Here we have 12 crystals that contain niobium. Their densities of states near the Fermi level were computed with optB88-vdW, using CP2K. For the structures, we relied on a prior relaxation with PBE+D3(BJ). The mean atomic mass column is not a result of the calculations but follows from the formula.

```
crystal,DOS within 0.2 eV of the Fermi level (states/eV per atom),mean atomic mass (u)
NbMoN2Cl2 (P-6m2),0.818,47.96
NbS2 (R3m),0.887,52.34
NbMoS4 (P-6m2),0.440,52.85
NbMoSeS3 (P3m1),0.466,60.67
NbMoSe2S2 (Pm),0.592,68.49
NbMoI2N2 (P-6m2),0.693,78.45
YNbSe4 (P2/m),0.183,82.95
NbWSe2S2 (P3m1),0.473,83.13
NbSe2 (P6_3/mmc),0.870,83.62
NbTeS (P-6m2),1.158,84.19
NbInP2I2 (P2/m),0.537,87.25
NbWSe4 (P-6m2),0.465,98.77
```

In this table, the mean atomic mass and the density of states near the Fermi level show no clear relation to each other. If we split the table, the 6 crystals that contain selenium average 0.508 states/eV per atom in density of states near the Fermi level, the remaining ones 0.755 states/eV per atom.

Calculations of this kind don't tell us whether all of these crystals can be made. Some of them exist only on paper.